Crystals that contain tungsten: elastic constant C11, elastic constant C12 and Poisson's ratio

This table lists the elastic constant C11, elastic constant C12 and Poisson's ratio of 10 crystals that contain tungsten. The values were calculated with EAM in LAMMPS 22 Jul 2025.

| crystal | structure | C11 (GPa) | C12 (GPa) | Poisson's ratio |
|---|---|---|---|---|
| Ni8W | I4/mmm | 320.21 | 82 | 0.34 |
| TiCu4W | F-43m | 223.47 | 119 | 0.31 |
| Pd7W | Fm-3m | 192.85 | 155 | 0.39 |
| TiW2 | I4/mmm | 361.64 | 160 | 0.28 |
| NiW3 | Fm-3m | 368.91 | 172 | 0.29 |
| Ta4WMo5 | P4/mmm | 346.46 | 177 | 0.32 |
| AgW3 | R-3m | 421.69 | 185 | 0.31 |
| WMo6 | R-3 | 444.55 | 189 | 0.30 |
| Pt4W | I4/m | 266.38 | 199 | 0.42 |
| W3Mo | P4/mmm | 493.41 | 199 | 0.28 |

In most cases, a higher Poisson's ratio goes with a lower elastic constant C11. The trend does not hold for WMo6 and TiW2. WMo6 has a Poisson's ratio of 0.30, while TiW2 has 0.28. However, WMo6 has an elastic constant C11 of 444.55 GPa, which is higher than the 361.64 GPa of TiW2.